The table holds calculated surface energy, electron affinity, minimum direct gap and ionisation energy for 11 films with (110) faces. The method was PBE, and the program was VASP.

| crystal | crystal structure | film | surface energy (J/m²) | electron affinity (eV) | minimum direct gap (eV) | ionisation energy (eV) |
|---|---|---|---|---|---|---|
| LiGaS2(110) | I-42d | 6.0 Å | 0.48 | 3.5 | 2.727 | 6.153 |
| CdS(110) | zinc blende | 10.4 Å | 0.35 | 4.4 | 1.569 | 5.959 |
| Li2Se(110) | antifluorite | 12.8 Å | 0.43 | 2.1 | 3.173 | 5.269 |
| CsTlBrCl(110) | P4mm | 3.4 Å | 0.09 | 2.0 | 3.231 | 5.210 |
| HgTe(110) | zinc blende | 7.0 Å | 0.13 | 4.3 | 0.703 | 4.960 |
| AlSb(110) | zinc blende | 17.6 Å | 0.55 | 4.1 | 1.283 | 4.813 |
| KAg3Se2(110) | C2/m | 12.7 Å | 0.18 | 3.3 | 1.599 | 4.786 |
| Mg2ZnCdO4(110) | P4mm | 11.1 Å | 0.49 | 3.8 | 1.627 | 4.732 |
| LiCuH2(110) | I-42d | 7.5 Å | 0.56 | 2.6 | 1.949 | 4.218 |
| NaH(110) | rock salt | 8.5 Å | 0.46 | 1.4 | 3.559 | 4.049 |
| ScN(110) | rock salt | 12.8 Å | 2.64 | 3.1 | 0.683 | 3.325 |

- The electron affinity ranges from 1.4 eV for NaH(110) to 4.4 eV for CdS(110).
- Crystals with a larger minimum direct gap mostly have a smaller electron affinity.
- The trend has exceptions. One is CdS(110). Its minimum direct gap is 1.569 eV, above the 0.683 eV of ScN(110). But its electron affinity, 4.4 eV, is larger than the 3.1 eV of ScN(110).